# Crystals of space group P3m1 and their calculated formation energy, elastic constant C12 and estimated Vickers hardness

This table reports calculated formation energy, elastic constant C12 and estimated Vickers hardness for 14 crystals of space group P3m1. The calculations used r2SCAN in VASP.

| crystal | formation energy (eV/atom) | C12 (GPa) | estimated Vickers hardness (GPa) |
|---|---|---|---|
| InAlN2 | -0.78 | 111.5 | 12 |
| GaInN2 | -0.32 | 110.0 | 11 |
| Ga3P2N | -0.33 | 67.6 | 9 |
| Si3C | 0.28 | 66.0 | 11 |
| GaAlP2 | -0.62 | 57.9 | 8 |
| GaBP2 | -0.22 | 49.6 | 13 |
| In2AsP | -0.37 | 45.4 | 5 |
| Si5Sn | 0.11 | 43.9 | 9 |
| GaB2As3 | -0.02 | 43.5 | 13 |
| Si3Sn | 0.16 | 43.1 | 8 |
| Ga3SbP2 | -0.34 | 40.0 | 7 |
| SiSn | 0.16 | 37.8 | 6 |
| In3SbP2 | -0.27 | 36.7 | 4 |
| AlGaInSb3 | -0.22 | 31.7 | 4 |

For the majority of entries, a higher elastic constant C12 is accompanied by a higher estimated Vickers hardness. Ga3P2N and GaB2As3 run counter to this trend. The elastic constant C12 is 67.6 GPa for Ga3P2N and 43.5 GPa for GaB2As3, whereas the estimated Vickers hardness is 9 GPa and 13 GPa, so that the estimated Vickers hardness of Ga3P2N is lower despite its higher elastic constant C12. Separating the 3 crystals that contain nitrogen from the others gives mean elastic constant C12 values of 96.4 GPa and 45.1 GPa, respectively.